Fermi velocity and density of states near the Fermi level in crystals that contain phosphorus

VASP 6.6.1 calculations with LDA provided the Fermi velocity and density of states near the Fermi level of the 8 crystals that contain phosphorus in the table. These calculations used structures relaxed in advance with PBE+D3(BJ). The mean atomic mass is not a result of the calculations. It follows from the chemical formula.

```
crystal  structure  mean atomic mass (u)  mean Fermi velocity (×10⁵ m/s)  DOS within 0.2 eV of the Fermi level (states/eV per atom)
VPBr          P3m1                 53.94                           1.611                                                      0.795
ZrMoPBr       Pmm2                 74.51                           2.304                                                      0.498
ZrMoPCl       Pmm2                 63.40                           2.674                                                      0.462
MgCuPI         R3m                 61.43                           2.988                                                      0.746
ZrMoPI        Pmm2                 86.26                           2.994                                                      0.547
InPN2         P3m1                 43.45                           4.756                                                      0.224
MgCuPBr        R3m                 49.68                           5.571                                                      0.300
MgCuPCl        R3m                 38.57                           6.167                                                      0.269
```

The Fermi velocity tends to fall as the density of states near the Fermi level rises across the table. MgCuPI departs from this tendency: its density of states near the Fermi level is higher than that of ZrMoPBr (0.746 states/eV per atom against 0.498 states/eV per atom), yet its Fermi velocity is higher (2.988 ×10⁵ m/s against 2.304 ×10⁵ m/s).

Moving one element down its group gives the series ZrMoPCl 2.674 ×10⁵ m/s, ZrMoPBr 2.304 ×10⁵ m/s, ZrMoPI 2.994 ×10⁵ m/s, along which the Fermi velocity shows no consistent direction. The 3 crystals that contain magnesium have a mean Fermi velocity of 4.909 ×10⁵ m/s, the others a mean of 2.868 ×10⁵ m/s. The Fermi velocity is highest for MgCuPCl, at 6.167 ×10⁵ m/s, and lowest for VPBr, at 1.611 ×10⁵ m/s. Some of the crystals considered exist only on paper, and calculations of this type do not show whether all of them can be produced.